**Overview of minimum direct gaps in crystals of two elements**

For 10 crystals of two elements, we calculated the minimum direct gaps with PW91 in FLEUR MaX-R8.1, and the results are collected below. Before these calculations, all structures had been relaxed using PBE. The mean atomic mass is not a calculated result. It follows directly from the chemical formula.

```
crystal  structure  mean atomic mass (u)  minimum direct gap (eV)
RbAu     CsCl type                141.22                      1.9
In2O3         C2/m                 55.53                      0.8
In2O3         R-3c                 55.53                      1.0
In2O3        P-3m1                 55.53                      0.5
SiGe          Pmma                 50.36                      0.6
ZnS         P6_3mc                 48.72                      2.0
Y2O3          C2/m                 45.16                      4.2
TiO2          C2/m                 26.62                      2.9
ScF3     ReO3 type                 25.49                      6.6
Si3N4        I-43d                 20.04                      4.2
```

ScF3 has the largest minimum direct gap in the table, at 6.6 eV, while In2O3 (P-3m1) has the smallest minimum direct gap, at 0.5 eV. On the whole, crystals with a larger minimum direct gap have a lower mean atomic mass, though the trend is not strict. One exception is RbAu against SiGe: RbAu has the larger minimum direct gap (1.9 eV against 0.6 eV), yet its mean atomic mass is higher, at 141.22 u compared with 50.36 u. The 3 crystals that contain indium have a mean minimum direct gap of 0.8 eV, compared with 3.2 eV for the rest.